Table of maximum shift of a host atom, outward shift of the neighbours and defect formation energy for point defects in crystals that contain zinc

The maximum shift of a host atom, outward shift of the neighbours and defect formation energy in this table come from SevenNet-0 calculations in SevenNet and cover 11 point defects in crystals that contain zinc.

\begin{tabular}{lrrrrr}
\hline
crystal & crystal structure & defect & max. shift of a host atom (Å) & mean outward shift of neighbours (Å) & defect formation energy (eV) \\
\hline
ZnSiO3 & C2/m & Si vacancy, cell of 29 atoms & 0.55 & 0.2 & 11.713 \\
MgZn2O3 & P3m1 & Mg vacancy (site 2 of 2), cell of 35 atoms & 0.49 & 0.3 & 7.945 \\
ScZnAlO4 & R3m & O vacancy (next to 3 Sc and 1 Zn), −3\% biaxial strain in the (0001) plane, cell of 27 atoms & 0.48 & -0.1 & 5.994 \\
MgZnCdO3 & Cmc2\_1 & Mg vacancy, cell of 23 atoms & 0.44 & 0.2 & 7.683 \\
Zn2Cd2HgS5 & R3m & S vacancy (next to 3 Cd and 1 Zn), cell of 29 atoms & 0.39 & -0.2 & 2.482 \\
MgZnGe2O6 & R3 & Ge vacancy (site 1 of 2), cell of 39 atoms & 0.36 & 0.2 & 9.835 \\
MgZn3Cd2O6 & P3m1 & Cd vacancy (site 2 of 2), cell of 35 atoms & 0.36 & 0.1 & 4.328 \\
ZnIn6GeN8 & P3m1 & N vacancy (site 3 of 4), cell of 31 atoms & 0.22 & 0.0 & 0.947 \\
Mg2ZnO3 & P-3m1 & O vacancy (next to 3 Mg and 3 Zn), cell of 23 atoms & 0.12 & 0.0 & 5.728 \\
Zn2SeS & P-4m2 & S-on-Se antisite, cell of 32 atoms & 0.08 & -0.1 & -0.189 \\
ZnIn4CdO8 & F-43m & Zn-on-In antisite, cell of 28 atoms & 0.07 & 0.0 & 1.707 \\
\hline
\end{tabular}

On the whole, defect formation energy rises with maximum shift of a host atom in this table, with some exceptions. One exception is the O vacancy in ScZnAlO4: its maximum shift of a host atom is larger than that of the Ge vacancy in MgZnGe2O6 (0.48 Å against 0.36 Å), yet its defect formation energy is lower (5.994 eV against 9.835 eV). Maximum shift of a host atom ranges from 0.07 Å for the Zn-on-In antisite in ZnIn4CdO8 up to 0.55 Å for the Si vacancy in ZnSiO3.